The following table gives the surface energy and mean nearest-neighbour distance of 10 films with (001) faces that contain iron. Every value in it was calculated with PET-OMat-S in UPET 0.3.1.

| crystal | crystal structure | film | surface energy (J/m²) | mean nearest-neighbour distance (Å) |
|---|---|---|---|---|
| FeSi(001) | P2_13 | 11.0 Å | 2.2 | 2.2933 |
| FePdSi2(001) | P2_1 | 14.0 Å | 1.5 | 2.3438 |
| FeGe(001) | P2_13 | 9.3 Å | 1.2 | 2.3847 |
| FeCo4(001) | Immm | 6.3 Å | 2.4 | 2.3936 |
| Mn2Fe3(001) | Immm | 6.3 Å | 2.7 | 2.4134 |
| Fe2Co3(001) | I4/mmm | 14.2 Å | 2.6 | 2.4144 |
| FeCo(001) | Imma | 15.9 Å | 2.3 | 2.4300 |
| Fe4Ni(001) | I4/mmm | 7.1 Å | 2.6 | 2.4514 |
| Fe(001) | bcc | 9.8 Å | 2.7 | 2.4536 |
| FeMo2(001) | Fmmm | 19.3 Å | 2.9 | 2.5857 |

Broadly, I see mean nearest-neighbour distance and surface energy rising and falling together here, in the sense that a larger mean nearest-neighbour distance tends to come with a higher surface energy. Compare FeGe(001) and FeSi(001). The mean nearest-neighbour distance is 2.3847 Å for FeGe(001) and 2.2933 Å for FeSi(001), the surface energy 1.2 J/m² and 2.2 J/m². Here the crystal with the larger mean nearest-neighbour distance has the lower surface energy, contrary to the trend. At one end of the range in surface energy stands FeMo2(001) with 2.9 J/m², at the other FeGe(001) with 1.2 J/m². The mean nearest-neighbour distance hardly separates FeGe(001) from FeCo4(001), at 2.3847 Å and 2.3936 Å, while the surface energy does, at 1.2 J/m² and 2.4 J/m².